**Maximum gap near the Fermi level, change in volume per atom and distance to the site's neighbours in point defects in crystals that contain silicon**

This table reports calculated maximum gap near the Fermi level, change in volume per atom and distance to the site's neighbours for 14 point defects in crystals that contain silicon. The calculations used LDA in CP2K.

| crystal | crystal structure | defect | max. gap near the Fermi level (eV) | change in volume (%) | mean distance to neighbours (Å) |
|---|---|---|---|---|---|
| SiC | wurtzite | B-doped, +1.5% biaxial strain in the (0001) plane, cell of 36 atoms | 2.146 | 0.6 | 1.95 |
| GeSiC2 | P-4m2 | In-doped, cell of 32 atoms | 1.414 | 2.2 | 2.13 |
| SiS2 | CdI2 type | In-doped, cell of 27 atoms | 0.924 | 3.5 | 2.51 |
| CdSiP2 | I-42d | Ni-doped, cell of 32 atoms | 0.675 | −0.9 | 2.14 |
| Si2GeC3 | P3m1 | Ga-doped, cell of 24 atoms | 0.569 | 1.2 | 2.02 |
| SiGe | zinc blende | Bi-doped, cell of 32 atoms | 0.428 | 2.2 | 2.66 |
| Si3Ge7 | R3m | Ga-doped, cell of 30 atoms | 0.416 | 0.4 | 2.40 |
| Si2Ge | P3m1 | Al-doped, cell of 24 atoms | 0.380 | 1.1 | 2.41 |
| SiPbC2 | P3m1 | Ge-doped, cell of 48 atoms | 0.362 | 0.5 | 2.04 |
| Si3Ge | P2/m | B-doped, cell of 32 atoms | 0.348 | −2.8 | 2.06 |
| Si4SnC5 | R3m | N-doped, cell of 40 atoms | 0.296 | −0.4 | 1.94 |
| Si2GeC | I-42d | P-doped, cell of 32 atoms | 0.284 | −1.1 | 2.31 |
| Si7GeSn2 | Cm | 7.14% B | 0.248 | −4.3 | 2.14 |
| Si3Ge4Sn | Pmm2 | B-doped, cell of 32 atoms | 0.232 | −2.7 | 2.10 |

The maximum gap near the Fermi level ranges from 0.232 eV for B-doped Si3Ge4Sn to 2.146 eV for B-doped SiC. Crystals with a larger change in volume per atom tend to have a larger maximum gap near the Fermi level. Comparing Al-doped Si2Ge with Ni-doped CdSiP2 gives a counterexample. The change in volume per atom of Al-doped Si2Ge (1.1 %) exceeds that of Ni-doped CdSiP2 (−0.9 %), while the maximum gap near the Fermi level of Al-doped Si2Ge (0.380 eV) is smaller than that of Ni-doped CdSiP2 (0.675 eV).